# Computed maximum atomic spin moment, change in volume per atom and distance to the site's neighbours for a set of gold-doped crystals

Calculated values of maximum atomic spin moment, change in volume per atom and distance to the site's neighbours are reported here for 12 gold-doped crystals. They were obtained with the unnamed code at the r2SCAN+rVV10 level.

| crystal | crystal structure | defect | max. spin moment of an atom (μB) | change in volume (%) | mean distance to neighbours (Å) |
|---|---|---|---|---|---|
| HgCN2 | P2_1/c | Au-doped, cell of 32 atoms | 0.17 | 0.32 | 1.978 |
| BaZr2SnO6 | Pmm2 | Au-doped, cell of 40 atoms | 0.21 | 0.89 | 2.337 |
| HfS2 | CdI2 type | Au-doped, cell of 27 atoms | 0.23 | -0.28 | 2.533 |
| Si3N4 | P6_3/m | Au-doped, cell of 42 atoms | 0.24 | 1.85 | 2.043 |
| SnS2 | P6_3mc | Au-doped, cell of 54 atoms | 0.25 | -0.44 | 2.509 |
| ZnAlGaO4 | Imma | Au-doped, cell of 28 atoms | 0.41 | 3.12 | 2.119 |
| GaN | zinc blende | Au-doped, cell of 32 atoms | 0.46 | 2.03 | 2.172 |
| PbSeO3 | P2_1/m | Au-doped, cell of 30 atoms | 0.47 | 0.24 | 2.785 |
| VPt3 | I4/mmm | Au-doped, cell of 32 atoms | 1.38 | 0.47 | 2.771 |
| CoRh | R-3m | Au-doped, cell of 32 atoms | 2.19 | 0.96 | 2.657 |
| Fe | fcc | Au-doped, cell of 27 atoms | 2.95 | 1.81 | 2.622 |
| FeNi3 | Cu3Au type | Au-doped, cell of 32 atoms | 3.22 | 2.21 | 2.563 |

On the whole, the maximum atomic spin moment tends to be larger where the distance to the site's neighbours is larger. A comparison of Au-doped PbSeO3 and Au-doped FeNi3 runs against this tendency. Au-doped PbSeO3 has the larger distance to the site's neighbours of the two (2.785 Å against 2.563 Å), while its maximum atomic spin moment (0.47 μB) is smaller than that of Au-doped FeNi3 (3.22 μB).